Films that contain oxygen: minimum direct gap, electron affinity and ionisation energy

This update covers 7 films that contain oxygen, with the minimum direct gap, electron affinity and ionisation energy of each calculated with revPBE in SIESTA. Before these calculations, we relaxed all structures with PBE.

| crystal | crystal structure | film | minimum direct gap (eV) | electron affinity (eV) | ionisation energy (eV) |
|---|---|---|---|---|---|
| La2O3(0001) | P-3m1 | 6.2 Å | 4.14 | 1.218 | 5.308 |
| Al2O3(0001) | R-3c | 8.8 Å | 4.86 | 1.675 | 6.507 |
| NaBiO2(001) | C2/c | 9.6 Å | 1.95 | 2.313 | 4.233 |
| ZrHfO4(100) | I-4m2 | 6.0 Å | 3.88 | 2.616 | 6.216 |
| Mg2CdO3(010) | Immm | 6.7 Å | 1.90 | 2.859 | 4.744 |
| HfGeO4(001) | I4_1/a | 5.3 Å | 3.54 | 3.893 | 7.133 |
| Li2WGeO6(11-20) | R-3 | 7.6 Å | 1.93 | 5.161 | 7.083 |

On the whole, the electron affinity goes down as the minimum direct gap goes up, although some crystals may not fit the trend. Compare Al2O3(0001) with La2O3(0001). The minimum direct gap is larger for Al2O3(0001) (4.86 eV against 4.14 eV), but the electron affinity of Al2O3(0001) is larger (1.675 eV against 1.218 eV). None of the other crystals reaches the minimum direct gap of Al2O3(0001), which is 4.86 eV, and none goes below that of Mg2CdO3(010), which is 1.90 eV.